We used MACE with MACE-MPA-0 to calculate the defect formation energy and maximum shift of a host atom of 10 oxygen interstitials, and the table summarizes what came out.

| crystal | crystal structure | defect | defect formation energy (eV) | max. shift of a host atom (Å) |
|---|---|---|---|---|
| Os | hcp | O interstitial, cell of 37 atoms | 3.2 | 0.30 |
| Si3Ge3N8 | Imm2 | O interstitial, cell of 29 atoms | 2.4 | 0.51 |
| Au | bcc | O interstitial, cell of 33 atoms | 1.1 | 0.37 |
| ZnHg2Te3 | C2 | O interstitial, cell of 25 atoms | -1.0 | 0.54 |
| SnSe | rock salt | O interstitial, cell of 33 atoms | -1.2 | 0.36 |
| HfTiSi4 | F222 | O interstitial, cell of 37 atoms | -1.6 | 0.52 |
| Ge9Sn | R3m | O interstitial, cell of 31 atoms | -1.6 | 0.48 |
| AlIn5Sb6 | Pmm2 | O interstitial, cell of 25 atoms | -2.1 | 0.61 |
| LaC2 | I4/mmm | O interstitial, cell of 25 atoms | -2.3 | 0.35 |
| Zr3ZnCu2 | Fd-3m | O interstitial, cell of 25 atoms | -5.5 | 0.03 |

The maximum shift of a host atom does not follow the defect formation energy in any evident way here. The defect formation energy is highest for the O interstitial in Os (3.2 eV) and lowest for the O interstitial in Zr3ZnCu2 (-5.5 eV).

Defect energies are given for neutral defects, with the pure elements as the source and sink of atoms.